This table gathers 14 crystals that contain antimony and gives the maximum zone-centre phonon frequency without LO shift and transverse speed of sound of each, as r2SCAN+rVV10 predicts them in VASP.

```
crystal        structure  max. phonon at Γ, no LO shift (cm⁻¹)  transverse speed of sound (km/s)
NiSb2O6            P-31m                                671.09                               3.4
AlGa2SbP2           P3m1                                431.24                               3.3
Al3SbAs2           I-4m2                                376.33                               3.2
AlGaSbP             Pmm2                                403.29                               3.1
InBSbP               R3m                                684.75                               3.0
TaFeSb      half-Heusler                                278.21                               2.9
Al2In2SbP3            Pm                                379.94                               2.9
AlGa2SbAs2          P3m1                                364.47                               2.8
GaSb         zinc blende                                223.50                               2.4
InAlSb2            P-4m2                                314.80                               2.3
SnSb           rock salt                                 78.84                               2.1
GaIn3Sb4           P-43m                                194.17                               2.0
InSb         zinc blende                                177.63                               2.0
InSb            wurtzite                                179.54                               2.0
```

- Crystals with a higher transverse speed of sound mostly have a higher maximum zone-centre phonon frequency without LO shift as well.
- Compare AlGa2SbP2 with InBSbP. The transverse speed of sound is higher for AlGa2SbP2, 3.3 km/s against 3.0 km/s, and still the maximum zone-centre phonon frequency without LO shift of AlGa2SbP2 is lower: 431.24 cm⁻¹ against 684.75 cm⁻¹.
- On average, the transverse speed of sound comes to 3.1 km/s for the 4 crystals that contain phosphorus and to 2.5 km/s for the rest.